The table below lists the band gap, minimum optical phonon frequency and maximum zone-centre phonon frequency without LO shift of 10 crystals that contain barium, all calculated with PBEsol in VASP.

```
crystal              band gap (eV)  min. optical phonon at Γ (cm⁻¹)  max. phonon at Γ, no LO shift (cm⁻¹)
BaMoO4 (I4_1/a)               4.02                             74.1                                885.96
BaSrHfSnO6 (P4/mmm)           1.93                             48.5                                787.56
Ba2LuSbO6 (Fm-3m)             3.49                            -32.8                                756.32
Ba2BiSbO6 (C2/m)              1.74                             55.8                                663.00
BaWS4 (I4_1/a)                1.41                            -26.3                                479.05
BaZnCl2F2 (R-3m)              3.16                           -167.7                                426.70
BaMoSe4 (I4_1/a)              0.46                            -29.9                                352.66
BaY2Zr (P-6m2)                0.00                             19.8                                167.63
Ba4Te3Se (Pm-3m)              1.52                             42.4                                113.19
BaAu2 (P6/mmm)                0.00                             50.4                                109.82
```

Averaged over the 4 crystals that contain oxygen, the band gap is 2.79 eV. For the remaining crystals the mean is 1.09 eV. The maximum zone-centre phonon frequency without LO shift and the band gap tend to rise together: most crystals with a higher maximum zone-centre phonon frequency without LO shift also have a larger band gap. A case that does not fit is that of Ba2BiSbO6 and BaZnCl2F2. The maximum zone-centre phonon frequency without LO shift is 663.00 cm⁻¹ for Ba2BiSbO6 and 426.70 cm⁻¹ for BaZnCl2F2, and the band gap is 1.74 eV and 3.16 eV, so the crystal with the higher maximum zone-centre phonon frequency without LO shift here has the smaller band gap. With PBEsol, calculated band gaps generally fall below the measured values. By convention, the table gives imaginary phonon frequencies as negative values. When a structure has an imaginary frequency, it is not stable in that form.